Calculated values of band gaps are reported here for 8 crystals of space group P-42m. They were obtained with VASP at the r2SCAN level. The structures employed here were taken from earlier relaxations performed with PBE. The mean atomic mass is fixed by the chemical formula and is therefore not a result of the calculations.

```
crystal     band gap (eV)  mean atomic mass (u)
Zr2HfTiO8             3.8                  44.7
Zn6BeCdS8             2.6                  48.1
Zr2HfTiS8             0.9                  55.4
Zn2CdHgSe4            0.7                  95.0
Zr2HfTiSe8            0.5                  86.7
In4Sb2AsP             0.0                 101.1
Zn3Sn3As4             0.0                  85.2
MgZn5Sb4              0.0                  83.8
```

In the series Zr2HfTiO8 3.8 eV, Zr2HfTiS8 0.9 eV, Zr2HfTiSe8 0.5 eV, only one element is replaced by the next heavier member of its group, and the band gap diminishes with every substitution. There is a general tendency for the band gap to decrease as the mean atomic mass increases. Zn2CdHgSe4 and MgZn5Sb4 provide a counterexample. The mean atomic mass of Zn2CdHgSe4 is higher (95.0 u against 83.8 u), but the band gap of Zn2CdHgSe4 is larger (0.7 eV against 0.0 eV).